Listed below are the calculated elastic constant C11 and shear modulus of 10 crystals that contain sulfur. The calculations were done with MACE-MPA-0 in MACE 0.3.16.

| crystal | structure | C11 (GPa) | shear modulus (GPa) |
|---|---|---|---|
| Mg4ZnS5 | I4/m | 130.01 | 46 |
| Gd2Se2S | P-6m2 | 103.10 | 24 |
| La2NiS4 | I4/mmm | 113.83 | 23 |
| GaIn3S6 | R3 | 118.52 | 21 |
| Zn5HgTeS5 | P3m1 | 84.55 | 19 |
| Mg2AlAgS4 | I-42m | 74.91 | 18 |
| Li2CdSiS4 | I-4 | 59.71 | 18 |
| YCu2PS2 | I4/mmm | 103.55 | 17 |
| CaLu2S4 | spinel | 69.95 | 15 |
| MnIn2AgS4 | I-42m | 59.02 | 12 |

The shear modulus is highest for Mg4ZnS5 (46 GPa) and lowest for MnIn2AgS4 (12 GPa). In most cases, a higher shear modulus goes together with a higher elastic constant C11. Gd2Se2S is an exception to this trend: its shear modulus is higher than that of GaIn3S6 (24 GPa against 21 GPa), yet its elastic constant C11 is lower (103.10 GPa against 118.52 GPa).